Here we look at 9 crystals of space group R3m. Their mean nearest-neighbour distance, maximum zone-centre phonon frequency without LO shift and density were calculated with PBE, using SIESTA, and are collected in the table.

| crystal | mean nearest-neighbour distance (Å) | max. phonon at Γ, no LO shift (cm⁻¹) | density (g/cm³) |
|---|---|---|---|
| AlGaPN | 2.060 | 647.99 | 3.638 |
| MgCdSe2 | 2.633 | 274.92 | 4.258 |
| Ga2AsP | 2.431 | 340.27 | 4.496 |
| GaInSbP | 2.530 | 320.28 | 4.887 |
| ZnHgS2 | 2.438 | 308.49 | 5.730 |
| HgPb3Te4 | 3.047 | 132.02 | 6.081 |
| GaInN2 | 2.029 | 614.54 | 6.232 |
| AlInBi2 | 2.838 | 269.09 | 6.295 |
| HgZnTe2 | 2.749 | 168.56 | 6.444 |

Crystals with a higher maximum zone-centre phonon frequency without LO shift mostly have a smaller mean nearest-neighbour distance. Not every pair follows this. Although AlGaPN has a higher maximum zone-centre phonon frequency without LO shift than GaInN2 (647.99 cm⁻¹ against 614.54 cm⁻¹), its mean nearest-neighbour distance is larger (2.060 Å against 2.029 Å). If we separate the 4 crystals that contain gallium from the rest, the mean maximum zone-centre phonon frequency without LO shift is 480.77 cm⁻¹ for the first group and 230.62 cm⁻¹ for the second.